**Data for crystals that contain tantalum: elastic constant C13 and density**

I used SevenNet with SevenNet-0 to calculate the elastic constant C13 and density of 7 crystals that contain tantalum. The table collects the results.

| crystal | C13 (GPa) | density (g/cm³) |
|---|---|---|
| TaPd (P4/nmm) | 180.15 | 14.235 |
| Ta3V7Ge6 (P-62m) | 126.38 | 9.338 |
| Hf2Ta5C7 (I4/mmm) | 157.09 | 13.798 |
| HfTaC2 (P-3m1) | 156.69 | 12.932 |
| Li2TaNbS6 (R3) | 28.77 | 3.989 |
| TaAl2Ru (I-4m2) | 167.42 | 9.028 |
| KLiTa2O6 (R3) | 39.01 | 6.553 |

Crystals with a higher density mostly have a higher elastic constant C13 as well. I note HfTaC2 and TaAl2Ru as one departure from the rule. The density of HfTaC2 (12.932 g/cm³) is higher than that of TaAl2Ru (9.028 g/cm³), and still its elastic constant C13, 156.69 GPa, is lower than 167.42 GPa.